Computed volume per atom and density of crystals that contain gallium

What you see in the table are the volume per atom and density of 9 crystals that contain gallium, calculated with MACE-MPA-0+D3(BJ) using MACE. The mean atomic mass is just the formula's atomic masses averaged, so it is not an output of the calculations.

| crystal | structure | mean atomic mass (u) | volume per atom (Å³) | density (g/cm³) |
|---|---|---|---|---|
| GaIn5As6 | Pm | 91 | 27.78 | 5.45 |
| AlGa4In3Se8 | P3m1 | 80 | 26.61 | 5.00 |
| Ga3AlAs4 | P3m1 | 67 | 22.94 | 4.85 |
| GaAlAs2 | Cm | 62 | 22.94 | 4.46 |
| ZnGaTlO4 | R3m | 58 | 12.57 | 7.61 |
| Al2Ga2As3P | Pm | 56 | 22.10 | 4.22 |
| ZnGa2S4 | I-42m | 48 | 20.69 | 3.82 |
| InGaZnO4 | R3m | 45 | 11.98 | 6.21 |
| AlGaO3 | R3 | 29 | 9.18 | 5.24 |

Roughly speaking, the crystals that have the higher mean atomic mass are also the ones with the larger volume per atom, though there are exceptions. One pair that breaks the pattern is ZnGaTlO4 and Al2Ga2As3P. The mean atomic mass of ZnGaTlO4 is 58 u and that of Al2Ga2As3P is 56 u, yet the volume per atom of ZnGaTlO4, 12.57 Å³, is smaller than the 22.10 Å³ of Al2Ga2As3P.